## Point defects in crystals that contain hafnium: maximum shift of a host atom, outward shift of the neighbours and defect formation energy

The data set contains 12 point defects in crystals that contain hafnium. For each, the maximum shift of a host atom, outward shift of the neighbours and defect formation energy were calculated with PBE+D3(BJ), using VASP.

```
crystal       crystal structure                                                                  defect  max. shift of a host atom (Å)  mean outward shift of neighbours (Å)  defect formation energy (eV)
HfS2                  CdI2 type   S vacancy, +1.5% biaxial strain in the (0001) plane, cell of 26 atoms                           0.33                                  0.33                          1.46
ZrHfSe4                   P-3m1                              Se vacancy (site 1 of 4), cell of 35 atoms                           0.33                                  0.30                          3.14
Hf2TiTa2Se10               P3m1                             Se vacancy (site 4 of 10), cell of 44 atoms                           0.18                                  0.17                          3.44
HfSnSe2S2                  P3m1  Hf vacancy, −3.6% biaxial strain in the (0001) plane, cell of 23 atoms                           1.04                                  0.15                          6.44
Hf4TeSe6S                    Pm                              Se vacancy (site 1 of 6), cell of 23 atoms                           0.09                                  0.06                          3.80
ZrHf3SeS7                    Cm                               S vacancy (site 7 of 7), cell of 23 atoms                           0.09                                  0.06                          4.27
Hf2SeS3                    P3m1                               S vacancy (site 2 of 3), cell of 23 atoms                           0.06                                  0.05                          4.30
HfNCl                      Pmmn                                      Cl-on-N antisite, cell of 24 atoms                           0.41                                  0.05                          1.91
ZrHf2Se3S3                 P3m1                              Se vacancy (site 3 of 3), cell of 35 atoms                           0.04                                  0.04                          3.65
Hf2TiSe3S3                 P3m1                               S vacancy (site 2 of 3), cell of 35 atoms                           0.04                                  0.03                          4.19
ZrHf2Se2S4                 C2/m                                      S-on-Se antisite, cell of 27 atoms                           0.03                                 -0.03                         -0.53
ZrHf3Se8                   C2/m                              Hf vacancy (site 2 of 2), cell of 23 atoms                           0.08                                 -0.05                          7.10
```

The outward shift of the neighbours and the maximum shift of a host atom broadly increase together: where the outward shift of the neighbours is larger, the maximum shift of a host atom is usually larger. The Se vacancy in Hf2TiTa2Se10 and the Cl-on-N antisite in HfNCl run against the tendency: with an outward shift of the neighbours of 0.17 Å against 0.05 Å, the Se vacancy in Hf2TiTa2Se10 has the larger outward shift of the neighbours, whereas its maximum shift of a host atom, 0.18 Å against 0.41 Å, is smaller. Another exception is found for the S vacancy in HfS2 and the Hf vacancy in HfSnSe2S2. Of the two, the S vacancy in HfS2 has the larger outward shift of the neighbours, at 0.33 Å against 0.15 Å, while its maximum shift of a host atom (0.33 Å) is smaller than that of the Hf vacancy in HfSnSe2S2 (1.04 Å). The maximum shift of a host atom ranges from 0.03 Å for the S-on-Se antisite in ZrHf2Se2S4 to 1.04 Å for the Hf vacancy in HfSnSe2S2.